The table lists the calculated longitudinal speed of sound, bulk modulus, band gap and transverse speed of sound of 7 crystals that contain strontium, obtained at the PBEsol level with GPAW.

| crystal | structure | longitudinal speed of sound (km/s) | bulk modulus (GPa) | band gap (eV) | transverse speed of sound (km/s) |
|---|---|---|---|---|---|
| Sr3SeO2 | P-3m1 | 5.0 | 70.0 | 1.539 | 2.9 |
| SrGa2 | P6/mmm | 4.2 | 45.8 | 0.000 | 2.6 |
| SrMg | CsCl type | 3.8 | 21.2 | 0.000 | 2.2 |
| BaSr | CsCl type | 2.4 | 10.7 | 0.000 | 1.3 |
| Sr6BiSbN2 | Fm-3m | 4.4 | 49.1 | 0.220 | 2.8 |
| SrSe | rock salt | 4.3 | 45.9 | 2.074 | 2.5 |
| SrAlGeH | P3m1 | 5.1 | 52.7 | 0.505 | 3.2 |

Broadly, the crystals with the larger band gaps were also those with the higher bulk moduli. Not every pair followed this tendency. SrSe had the larger band gap (2.074 eV against 0.505 eV for SrAlGeH), yet its bulk modulus was lower: 45.9 GPa against 52.7 GPa. PBEsol usually gives band gaps that are smaller than those found by measurement.